Calculated band gaps of crystals of space group C2/m

I calculated the band gaps of 13 crystals of space group C2/m with PBE, using PySCF, and put the results in the table below. The crystal structures come from a prior PBEsol relaxation. The average atomic mass is fixed by the formula, so it doesn't depend on the calculations.

| crystal | band gap (eV) | mean atomic mass (u) |
|---|---|---|
| MnH4Cl2O2 | 2.014 | 17.99 |
| CuH4Cl2O2 | 1.299 | 18.94 |
| TiSi3O8 | 1.726 | 21.68 |
| HfSi3O8 | 3.496 | 32.56 |
| Si5Ge | 0.359 | 35.51 |
| WMoSi4 | 0.000 | 65.36 |
| WN | 0.000 | 98.92 |
| Ge3PbTe2Se2 | 0.298 | 104.78 |
| In2IBr | 0.909 | 109.11 |
| In2Cd | 0.000 | 114.02 |
| In | 0.000 | 114.82 |
| AuSe | 0.000 | 137.97 |
| Bi | 0.000 | 208.98 |

Taking only the 4 crystals that contain oxygen, the average band gap is 2.134 eV. The remaining crystals average 0.174 eV. I see a tendency for a larger band gap to come with a lower mean atomic mass, with a few entries that don't follow it. I'd point to In2IBr and WMoSi4 as one exception. The band gap is 0.909 eV for In2IBr and 0.000 eV for WMoSi4, while the mean atomic mass is 109.11 u for In2IBr and 65.36 u for WMoSi4, so the mean atomic mass of In2IBr is higher despite its larger band gap. Another exception is HfSi3O8: its band gap is larger than that of CuH4Cl2O2 (3.496 eV against 1.299 eV), yet its mean atomic mass is higher (32.56 u against 18.94 u).

These results don't settle whether each crystal can be made, and some of them are purely hypothetical.